Calculated minimum direct gap and maximum atomic spin moment of crystals of space group R-3

Calculations with PBEsol in GPAW gave minimum direct gap and maximum atomic spin moment for 6 crystals of space group R-3. The results are listed below. The structures used here come from a relaxation with PBE. That step came first. Unlike the other values, the mean atomic mass is fixed by the formula.

| crystal | minimum direct gap (eV) | max. spin moment of an atom (μB) | mean atomic mass (u) |
|---|---|---|---|
| HfMnO3 | 2.310 | 4.32 | 56 |
| TiMnO3 | 1.372 | 4.25 | 30 |
| CaLi3MnAs3 | 0.438 | 2.07 | 43 |
| CaLi3MnN3 | 0.916 | 1.51 | 20 |
| LiNiPO4 | 1.460 | 1.59 | 23 |
| AlFeO3 | 0.981 | 3.87 | 26 |

The maximum atomic spin moment is largest for HfMnO3 (4.32 μB) and smallest for CaLi3MnN3 (1.51 μB). Crystals with a higher mean atomic mass mostly have a larger maximum atomic spin moment as well. CaLi3MnAs3 does not follow this. Its mean atomic mass is higher than that of TiMnO3, 43 u against 30 u. Yet its maximum atomic spin moment is smaller: 2.07 μB against 4.25 μB. 3 crystals contain lithium. Their mean maximum atomic spin moment is 1.72 μB. For the others it is 4.15 μB. Whether all these crystals can be made is not shown by this kind of calculation. Some are known only on paper.